Density and lattice parameter a, calculated with LDA in SIESTA 5.4.2, for 9 crystals of space group P-6m2 that contain nitrogen. Values are below.

```
crystal,density (g/cm³),a (Å)
ScGa3N4,5.7,3.433
CdSiN2,5.1,3.356
InBN2,5.6,3.349
B2AsN,3.6,3.032
Ta3CN2,15.2,2.939
GaBN2,3.7,2.918
TaNb2N3,10.8,2.916
AlBN2,2.3,2.850
W5MoN6,15.3,2.833
```

- Largest value of density is for W5MoN6 (15.3 g/cm³). Smallest is for AlBN2 (2.3 g/cm³).
- In this table, density does not track lattice parameter a in any visible way.
- Average density: 3.8 g/cm³ over the 4 crystals that contain boron, 10.4 g/cm³ over all others.
- Similar lattice parameter a, different density: GaBN2 (2.918 Å, 3.7 g/cm³) and TaNb2N3 (2.916 Å, 10.8 g/cm³).